Calculated band gaps of crystals of space group R3m that contain oxygen

For 9 crystals of space group R3m that contain oxygen, we calculated the band gaps with PBEsol, using SIESTA, and the results are collected in the table below. The crystal structures used here had been relaxed beforehand with a different method, LDA. Unlike the other columns, the mean atomic mass comes from the formula rather than from the calculations.

| crystal | mean atomic mass (u) | band gap (eV) |
|---|---|---|
| Sc3PO7 | 25.26 | 4.71 |
| Ga3PO7 | 32.01 | 3.56 |
| ScZnInO4 | 41.31 | 1.99 |
| CaMgPt3O8 | 59.82 | 1.40 |
| SrCaPt3O8 | 64.69 | 0.73 |
| NiPdSeO | 65.02 | 0.00 |
| CuPdSeO | 66.23 | 0.00 |
| BaCaPt3O8 | 68.51 | 0.45 |
| CaPt3PbO8 | 73.89 | 0.30 |

In general, the mean atomic mass is lower where the band gap is larger, although the trend is not strict. An exception is BaCaPt3O8: its band gap is larger than that of NiPdSeO (0.45 eV against 0.00 eV), yet its mean atomic mass is higher (68.51 u against 65.02 u).